Below are 12 crystals of space group I-4 that contain nitrogen with their density and lattice parameter c. All values are calculated, with PBE in CP2K. PBE usually gives volumes slightly larger than measured, and so densities slightly too low.

```
crystal    density (g/cm³)  c (Å)
Mg2SiSnN4            4.119  8.883
TiSiGe2N4            4.242  8.663
ZnSi2GeN4            4.489  8.163
ZrSiGe2N4            4.545  9.035
SiGe2SnN4            4.992  8.581
HfSi4GeN8            5.158  6.680
SiGe5N8              5.248  6.783
Ge5SnN8              5.686  7.075
HfGe5N8              6.243  7.003
SiGe2PbN4            6.494  7.730
Hf5SiN8              9.430  6.630
Hf5GeN8              9.832  6.608
```

Where the lattice parameter c is larger, the density tends to be lower. The tendency does not hold for SiGe2PbN4 and HfSi4GeN8. The lattice parameter c of SiGe2PbN4 is larger (7.730 Å against 6.680 Å), but its density (6.494 g/cm³) is higher than that of HfSi4GeN8 (5.158 g/cm³). Separating out the 4 crystals that contain hafnium gives a mean density of 7.666 g/cm³ for them and 4.977 g/cm³ for the rest.